### Computed change in volume per atom, maximum gap near the Fermi level and distance to the site's neighbours of point defects in crystals that contain lanthanum

This table gives calculated values of the change in volume per atom, maximum gap near the Fermi level and distance to the site's neighbours for 9 point defects in crystals that contain lanthanum. All values come from r2SCAN calculations run in VASP.

| crystal | crystal structure | defect | change in volume (%) | max. gap near the Fermi level (eV) | mean distance to neighbours (Å) |
|---|---|---|---|---|---|
| CaLa2RuO6 | R-3 | Fe-doped, cell of 40 atoms | -1.465 | 0.5 | 1.92 |
| LaFe2BiO6 | R3 | Ni-doped, cell of 30 atoms | -1.035 | 1.3 | 2.02 |
| LaAlO3 | R-3c | 12.5% Sr | -0.136 | 4.3 | 2.71 |
| CaLa2S4 | I-42d | Y-doped, cell of 28 atoms | -0.883 | 2.5 | 2.94 |
| LaBr2Cl | Pm | 25% Ca | 0.523 | 3.6 | 3.08 |
| LaY3O6 | P3m1 | Lu-doped, cell of 40 atoms | -0.323 | 4.5 | 2.19 |
| LaCrO3 | R-3c | Co-doped, cell of 40 atoms | -0.047 | 1.2 | 2.00 |
| LaVO4 | I4_1/amd | 12.5% N | 1.711 | 1.3 | 1.79 |
| KLaSiS4 | P2_1/m | 6.25% Cl | 0.547 | 3.1 | 2.26 |

On the whole, the maximum gap near the Fermi level rises with the distance to the site's neighbours: where the distance to the site's neighbours is larger, the maximum gap near the Fermi level is mostly larger too. Not every pair fits. Take Y-doped CaLa2S4 (distance to the site's neighbours 2.94 Å, maximum gap near the Fermi level 2.5 eV) and Lu-doped LaY3O6 (distance to the site's neighbours 2.19 Å, maximum gap near the Fermi level 4.5 eV): Y-doped CaLa2S4 has the larger distance to the site's neighbours, yet its maximum gap near the Fermi level is smaller.